In this exercise we look at 20 crystals of space group Cm. Their formation energy and effective electron mass were calculated with PBEsol, using Quantum ESPRESSO, and are listed in the table. Calculations of this kind do not show whether all of these crystals can be made, and some of them exist only on paper.

```json
[
  {"crystal": "Sc2HfSiO7", "formation energy (eV/atom)": -3.3708, "electron mass (mₑ)": 2.238},
  {"crystal": "NbSb3O10", "formation energy (eV/atom)": -1.5837, "electron mass (mₑ)": 0.472},
  {"crystal": "YSc3InN5", "formation energy (eV/atom)": -1.5665, "electron mass (mₑ)": 0.379},
  {"crystal": "Sc3Al4GaN8", "formation energy (eV/atom)": -1.4410, "electron mass (mₑ)": 0.339},
  {"crystal": "Al7GaN8", "formation energy (eV/atom)": -1.3845, "electron mass (mₑ)": 0.290},
  {"crystal": "Al4GaBN6", "formation energy (eV/atom)": -1.1586, "electron mass (mₑ)": 0.328},
  {"crystal": "Cs4P3Cl3", "formation energy (eV/atom)": -1.0944, "electron mass (mₑ)": 2.575},
  {"crystal": "Cs4As3Cl3", "formation energy (eV/atom)": -1.0791, "electron mass (mₑ)": 2.801},
  {"crystal": "Sc2AlGa3N6", "formation energy (eV/atom)": -1.0585, "electron mass (mₑ)": 0.236},
  {"crystal": "Sc3GaIn2N6", "formation energy (eV/atom)": -0.9858, "electron mass (mₑ)": 0.277},
  {"crystal": "YGa2N3", "formation energy (eV/atom)": -0.8110, "electron mass (mₑ)": 0.169},
  {"crystal": "Al3In2BN6", "formation energy (eV/atom)": -0.7670, "electron mass (mₑ)": 0.249},
  {"crystal": "MgCd3Se2S2", "formation energy (eV/atom)": -0.7593, "electron mass (mₑ)": 0.115},
  {"crystal": "Al2Ga9InN12", "formation energy (eV/atom)": -0.6988, "electron mass (mₑ)": 0.184},
  {"crystal": "YGa5N6", "formation energy (eV/atom)": -0.6852, "electron mass (mₑ)": 0.176},
  {"crystal": "Mg2Zn2Te3S", "formation energy (eV/atom)": -0.6838, "electron mass (mₑ)": 0.161},
  {"crystal": "AlGaIn2N4", "formation energy (eV/atom)": -0.4560, "electron mass (mₑ)": 0.087},
  {"crystal": "Ga2AsP", "formation energy (eV/atom)": -0.3413, "electron mass (mₑ)": 0.153},
  {"crystal": "Tl3AsSeS2", "formation energy (eV/atom)": -0.2810, "electron mass (mₑ)": 0.269},
  {"crystal": "Si3SnC4", "formation energy (eV/atom)": 0.0921, "electron mass (mₑ)": 0.362}
]
```

In most cases, a crystal with a higher formation energy has a smaller effective electron mass. Compare Si3SnC4 with YGa2N3. The formation energy of Si3SnC4 is higher (0.0921 eV/atom against −0.8110 eV/atom), while its effective electron mass is larger (0.362 mₑ against 0.169 mₑ). At the top of the range of effective electron mass is Cs4As3Cl3 with 2.801 mₑ. At the bottom is AlGaIn2N4 with 0.087 mₑ.